## Crystals of space group C2/m: volume per atom and transverse speed of sound

The table below gives calculated volume per atom and transverse speed of sound for 10 crystals of space group C2/m, obtained with PET-OMat-S as implemented in UPET.

<table>
<tr><th>crystal</th><th>volume per atom (Å³)</th><th>transverse speed of sound (km/s)</th></tr>
<tr><td>Ni3Sn2Bi2</td><td>19.7</td><td>1.8</td></tr>
<tr><td>Y2ScAl2InN6</td><td>12.0</td><td>4.3</td></tr>
<tr><td>FeNi2Mo2</td><td>12.8</td><td>2.9</td></tr>
<tr><td>Zr2Ti3N5</td><td>10.7</td><td>4.7</td></tr>
<tr><td>W5Mo2</td><td>16.1</td><td>2.9</td></tr>
<tr><td>NbW6</td><td>16.4</td><td>2.7</td></tr>
<tr><td>Ni2Pt2W</td><td>13.7</td><td>2.4</td></tr>
<tr><td>Ge8Se5S3</td><td>21.8</td><td>2.5</td></tr>
<tr><td>TiMo6</td><td>15.8</td><td>3.1</td></tr>
<tr><td>TiTa4NbC4</td><td>12.7</td><td>3.3</td></tr>
</table>

As a rule, though not without exception, a higher transverse speed of sound is accompanied by a smaller volume per atom in this set. W5Mo2 and Ni2Pt2W go against this tendency. The transverse speed of sound of W5Mo2 is higher (2.9 km/s compared with 2.4 km/s), but its volume per atom, at 16.1 Å³, is larger than the 13.7 Å³ of Ni2Pt2W. Zr2Ti3N5 has the highest transverse speed of sound of all entries, at 4.7 km/s. At the other end is Ni3Sn2Bi2, with 1.8 km/s. The mean transverse speed of sound is 2.4 km/s for the 3 crystals that contain nickel and 3.4 km/s for those that do not.